## Calculated density, elastic constant C11 and shear modulus for crystals that contain chlorine

For 9 crystals that contain chlorine, I calculated the density, elastic constant C11 and shear modulus with PET-OMAD-S in UPET 0.3.1, and the results are in the table below.

| crystal | density (g/cm³) | C11 (GPa) | shear modulus (GPa) |
|---|---|---|---|
| Pb2NCl (R-3m) | 8.73 | 80.77 | 23 |
| MgZr2N3Cl (P4/mmm) | 4.99 | 380.94 | 93 |
| BaICl (P4/nmm) | 4.84 | 39.58 | 12 |
| LiAgCl2 (P4/mmm) | 4.05 | 62.79 | 12 |
| Cs2SnPbBrCl5 (P4/mmm) | 4.00 | 38.29 | 10 |
| Ca5Br8Cl2 (P4/n) | 3.80 | 61.81 | 16 |
| SrCaNCl (R3m) | 3.62 | 108.24 | 35 |
| Cs2GeSnCl6 (P4/mmm) | 3.60 | 60.31 | 13 |
| SrHCl (P6_3/mmc) | 3.58 | 98.36 | 32 |

MgZr2N3Cl has the highest shear modulus in the table, at 93 GPa, and Cs2SnPbBrCl5 the lowest, at 10 GPa. Where the shear modulus is higher, the elastic constant C11 tends to be higher too. Cs2GeSnCl6 doesn't follow this. Its shear modulus is higher than that of LiAgCl2 (13 GPa against 12 GPa), yet its elastic constant C11, 60.31 GPa, is lower than the 62.79 GPa of LiAgCl2. A mean shear modulus of 50 GPa holds for the 3 crystals that contain nitrogen, compared with 16 GPa for the others.